**Table of maximum gap near the Fermi level and maximum atomic spin moment: point defects in crystals that contain oxygen**

The maximum gap near the Fermi level and maximum atomic spin moment below were calculated for 10 point defects in crystals that contain oxygen with LDA+U, using VASP. Structures were relaxed beforehand with PBEsol.

```
crystal    crystal structure                             defect  max. gap near the Fermi level (eV)  max. spin moment of an atom (μB)
Al2CoO4               spinel         Mn-doped, cell of 28 atoms                                 2.5                               4.5
MnCuO2                   P-1         Ag-doped, cell of 32 atoms                                 1.2                               3.7
TiSiO4                 F-43m  Ti interstitial, cell of 25 atoms                                 2.8                               1.8
VBO4                     I-4          F-doped, cell of 24 atoms                                 1.7                               0.9
Ba4Ta2O9              P6_3/m         Mo-doped, cell of 30 atoms                                 2.0                               0.8
Li2CrO4                 Cmcm  Li interstitial, cell of 29 atoms                                 2.0                               0.7
TiGeN2O                   Cm                            8.33% C                                 1.8                               0.3
LiNbO3                   R3c         Ti-doped, cell of 40 atoms                                 3.3                               0.1
LuAlGa2O6                 R3         Mg-doped, cell of 40 atoms                                 3.4                               0.1
WO3                   P4/ncc                             25% Ce                                 0.7                               0.0
```

Of all entries, Mn-doped Al2CoO4 has the largest maximum atomic spin moment (4.5 μB) and WO3 with 25% Ce the smallest (0.0 μB). Here maximum gap near the Fermi level says little about maximum atomic spin moment.